## Results for crystals of two elements: densities of states near the Fermi level

Below are the densities of states near the Fermi level of 9 crystals of two elements. They were calculated, not measured. The method was PBE, and the program was FLEUR MaX-R8.1. The crystal structures had been relaxed with PBEsol before these calculations. Unlike the other columns, the mean atomic mass is fixed by the formula.

| crystal | structure | DOS within 0.2 eV of the Fermi level (states/eV per atom) | mean atomic mass (u) |
|---|---|---|---|
| FeO | P4_2/mmc | 0.892 | 36 |
| IrRu | P4/mmm | 0.886 | 147 |
| ZnNi | R-3m | 0.723 | 62 |
| TiCu | P4/nmm | 0.596 | 56 |
| Al4Cu | I4/mmm | 0.338 | 34 |
| Sr2N | R-3m | 0.321 | 63 |
| TaSi2 | I4/mmm | 0.274 | 79 |
| TaP | WC type | 0.145 | 106 |
| TiC | P6_3/mmc | 0.116 | 30 |

The density of states near the Fermi level ranges from 0.116 states/eV per atom for TiC to 0.892 states/eV per atom for FeO. No clear tendency links the density of states near the Fermi level to the mean atomic mass here. FeO and IrRu are close in density of states near the Fermi level, with 0.892 states/eV per atom and 0.886 states/eV per atom. They are far apart in mean atomic mass, with 36 u and 147 u.